For 6 elemental crystals, the density of states near the Fermi level and Fermi velocity were calculated with r2SCAN+SOC in the unnamed code and are given below.

| crystal | structure | DOS within 0.2 eV of the Fermi level (states/eV per atom) | mean Fermi velocity (×10⁵ m/s) |
|---|---|---|---|
| Ti | Fddd | 1.9 | 2.39 |
| Pt | fcc | 1.6 | 4.09 |
| Ra | bcc | 1.1 | 3.60 |
| Rb | bcc | 0.8 | 8.24 |
| Al | fcc | 0.4 | 15.23 |
| Cu | fcc | 0.3 | 11.40 |

The highest density of states near the Fermi level belongs to Ti and the lowest density of states near the Fermi level to Cu. Crystals with a higher density of states near the Fermi level tend to have a lower Fermi velocity. Compare Pt and Ra: density of states near the Fermi level 1.6 states/eV per atom and 1.1 states/eV per atom, Fermi velocity 4.09 ×10⁵ m/s and 3.60 ×10⁵ m/s. Despite the higher density of states near the Fermi level, Pt has the higher Fermi velocity.